The table lists the net spin moment per atom and density of states near the Fermi level of 17 crystals that contain nickel, calculated with r2SCAN in the unnamed code. A relaxation with PBE provides the crystal structures used here. The formula alone fixes the mean atomic mass, so it is not a calculated result.

\begin{tabular}{lrrrr}
\hline
crystal & structure & net moment per atom (μB) & mean atomic mass (u) & DOS within 0.2 eV of the Fermi level (states/eV per atom) \\
\hline
Fe3CoNi2 & Pmmm & 1.933 & 57 & 0.79 \\
NiCu2Ru & Cm & 0.281 & 72 & 0.81 \\
Fe2CoNi5 & Pmmm & 1.427 & 58 & 0.41 \\
Fe2Co3Ni3 & Pmmm & 1.661 & 58 & 0.71 \\
FeNi6Pt & P4/mmm & 0.991 & 75 & 1.00 \\
MnAlNiSi & F-43m & 0.063 & 42 & 0.46 \\
Ni3Pt & C2/m & 0.713 & 93 & 1.13 \\
FeNi3 & R-3m & 1.258 & 58 & 0.94 \\
Ni3Sn & R-3m & 0.378 & 74 & 0.94 \\
Co3NiPtSi5 & P4mm & 0.255 & 57 & 0.29 \\
FeCoNiPd & P4mm & 1.459 & 70 & 0.80 \\
FeCoNi & P3m1 & 1.791 & 58 & 0.95 \\
Fe4CoNi & Amm2 & 2.337 & 57 & 0.68 \\
FeNi4Pt2 & R-3m & 0.986 & 97 & 1.03 \\
FeNi & C2/m & 1.774 & 57 & 0.78 \\
FeNiB2 & I-4m2 & 0.403 & 34 & 0.46 \\
Mn3Ni3BiP2 & P-6 & 1.216 & 68 & 0.43 \\
\hline
\end{tabular}

Of all entries, Fe4CoNi reaches the largest net spin moment per atom (2.337 μB), while MnAlNiSi stays at the smallest (0.063 μB). The table reveals no clear link between the mean atomic mass and the net spin moment per atom. Nearly equal mean atomic masses, 57 u for Co3NiPtSi5 and 58 u for FeCoNi, come with net spin moments per atom that differ clearly, 0.255 μB and 1.791 μB. The 11 crystals that contain iron have a mean net spin moment per atom of 1.456 μB, the others one of 0.484 μB. We cannot tell from such calculations whether each of these crystals can be made, and some exist only on paper.